**Calculated formation energy, density and mean nearest-neighbour distance of crystals of space group P4/nmm**

For 16 crystals of space group P4/nmm we calculated the formation energy, density and mean nearest-neighbour distance with PET-OMat-S, using UPET. The results are collected in the table below. The column for mean atomic mass requires no calculation, since it is fixed by the formula of each crystal.

| crystal | mean atomic mass (u) | formation energy (eV/atom) | density (g/cm³) | mean nearest-neighbour distance (Å) |
|---|---|---|---|---|
| TaPd | 143.69 | -0.3750 | 14.311 | 2.711 |
| SnIBr | 108.50 | -0.6764 | 4.902 | 3.277 |
| HfPbN2 | 103.43 | -0.7940 | 10.455 | 2.139 |
| LaCu2Sn2 | 100.68 | -0.4829 | 7.689 | 2.757 |
| RuWN | 99.64 | -0.1283 | 14.206 | 2.302 |
| TaSiGe | 93.89 | -0.2742 | 9.974 | 2.714 |
| TiCd | 80.14 | -0.0721 | 6.878 | 2.879 |
| FeRu | 78.46 | 0.1070 | 10.333 | 2.527 |
| MoSiGe | 65.55 | -0.2969 | 7.514 | 2.615 |
| ZrCuSiAs | 64.44 | -0.6119 | 6.569 | 2.601 |
| YMnSi | 57.31 | -0.6111 | 5.184 | 2.604 |
| TiNi | 53.28 | -0.3270 | 6.516 | 2.497 |
| LiMgSb | 51.00 | -0.5060 | 3.921 | 2.829 |
| AlNi | 42.84 | -0.4319 | 5.643 | 2.428 |
| TiVSi | 42.30 | -0.4042 | 4.854 | 2.483 |
| NaMgP | 26.09 | -0.6307 | 2.007 | 2.706 |

At 3.277 Å, the mean nearest-neighbour distance of SnIBr is the largest in the set. The smallest value, 2.139 Å, belongs to HfPbN2. The density gives no useful indication of the mean nearest-neighbour distance for the crystals listed here. With densities of 4.902 g/cm³ and 4.854 g/cm³, SnIBr and TiVSi are nearly matched, but the mean nearest-neighbour distance of SnIBr is 3.277 Å and that of TiVSi is 2.483 Å.